UPET calculations with PET-OMat-S+D3(BJ) provided the formation energy, shear modulus and bulk modulus of the 9 crystals of space group Pmc2_1 in the table. The mean atomic mass given in the table derives from the formula alone.

| crystal | formation energy (eV/atom) | shear modulus (GPa) | bulk modulus (GPa) | mean atomic mass (u) |
|---|---|---|---|---|
| Ti2NiPtSi2 | -0.989 | 101.6 | 193 | 68 |
| Bi2SeSCl2 | -0.820 | 9.7 | 23 | 100 |
| W2TeS3 | -0.717 | 38.7 | 57 | 99 |
| Sb2SeSI2 | -0.508 | 11.6 | 22 | 101 |
| W2TeSe3 | -0.423 | 33.0 | 52 | 122 |
| SrCa2MgSi2 | -0.411 | 26.5 | 39 | 41 |
| Hg2SeS | -0.170 | 13.6 | 51 | 128 |
| SbAs3Se6 | -0.133 | 10.0 | 27 | 82 |
| GaInSb2 | -0.047 | 22.1 | 44 | 107 |

The shear modulus ranges from 9.7 GPa for Bi2SeSCl2 to 101.6 GPa for Ti2NiPtSi2. The table shows a tendency for the shear modulus to rise with the bulk modulus. Although Hg2SeS has a higher bulk modulus than SrCa2MgSi2 (51 GPa and 39 GPa), its shear modulus of 13.6 GPa is lower than the 26.5 GPa of SrCa2MgSi2. The mean shear modulus is 15.6 GPa for the 5 crystals that contain selenium and 47.2 GPa for the rest.